## Density and mean nearest-neighbour distance for a set of crystals that contain copper

This section reports the density and mean nearest-neighbour distance of 11 crystals that contain copper. The values were computed at the PBE level using GPAW 26.7.0. The mean atomic mass is not a calculated result. It follows directly from the chemical formula.

| crystal | density (g/cm³) | mean nearest-neighbour distance (Å) | mean atomic mass (u) |
|---|---|---|---|
| Al2CoCu (P4/mmm) | 5.835 | 2.5084 | 44.1 |
| Cu3N (P6_322) | 7.513 | 1.9987 | 51.2 |
| Cu2S (F-43m) | 5.904 | 2.4406 | 53.1 |
| TaAl6Cu2Mo2 (Cm) | 6.632 | 2.6260 | 60.2 |
| CoCu (C2/m) | 8.828 | 2.4498 | 61.2 |
| GaCu3 (P6_3/mmc) | 8.443 | 2.6132 | 65.1 |
| Cu2ICl (R-3m) | 5.818 | 2.7189 | 72.4 |
| CoCuSn2 (Pmn2_1) | 8.708 | 2.6153 | 90.0 |
| Ba2CuTe3 (P-6) | 4.045 | 2.8219 | 120.2 |
| TaCu (WC type) | 12.933 | 2.8013 | 122.2 |
| Cu2AgAu3Sn2 (Pm) | 12.100 | 2.8007 | 132.9 |

A higher mean atomic mass usually goes together with a larger mean nearest-neighbour distance in this table. Cu2S and Al2CoCu run against this tendency. Cu2S has the higher mean atomic mass (53.1 u against 44.1 u), yet its mean nearest-neighbour distance is smaller (2.4406 Å against 2.5084 Å). The mean nearest-neighbour distance ranges from 1.9987 Å for Cu3N to 2.8219 Å for Ba2CuTe3.